Calculations with MACE-MPA-0 in MACE 0.3.16 give the shear modulus, transverse speed of sound, mean nearest-neighbour distance and Poisson's ratio shown here. The set holds 7 crystals that contain platinum.

\begin{tabular}{lrrrr}
\hline
crystal & shear modulus (GPa) & transverse speed of sound (km/s) & mean nearest-neighbour distance (Å) & Poisson's ratio \\
\hline
PdPt3 (R-3m) & 56.0 & 1.743 & 2.7988 & 0.386 \\
NiPtW2 (C2/m) & 72.1 & 2.024 & 2.7025 & 0.376 \\
Co3PtSi4 (R3) & 78.9 & 3.031 & 2.3505 & 0.345 \\
Al4CoPt (P4/mmm) & 60.9 & 3.124 & 2.4780 & 0.309 \\
PtIr2RuSi4 (Pm) & 88.5 & 2.796 & 2.4240 & 0.305 \\
Pt4SbAs7 (R3) & 63.3 & 2.472 & 2.4946 & 0.289 \\
Nb2FePt3 (R-3m) & 106.9 & 2.734 & 2.6589 & 0.283 \\
\hline
\end{tabular}

There is a tendency here. Crystals with a larger mean nearest-neighbour distance mostly show a lower transverse speed of sound. Al4CoPt goes against this. Its mean nearest-neighbour distance is larger than that of Co3PtSi4, 2.4780 Å against 2.3505 Å. Yet its transverse speed of sound is higher: 3.124 km/s against 3.031 km/s.

A similar mean nearest-neighbour distance does not mean a similar transverse speed of sound. Al4CoPt and Pt4SbAs7 show this: 2.4780 Å and 2.4946 Å, but 3.124 km/s and 2.472 km/s. Compare the two ends. PdPt3 shows the largest mean nearest-neighbour distance, 2.7988 Å. Co3PtSi4 shows the smallest mean nearest-neighbour distance, 2.3505 Å.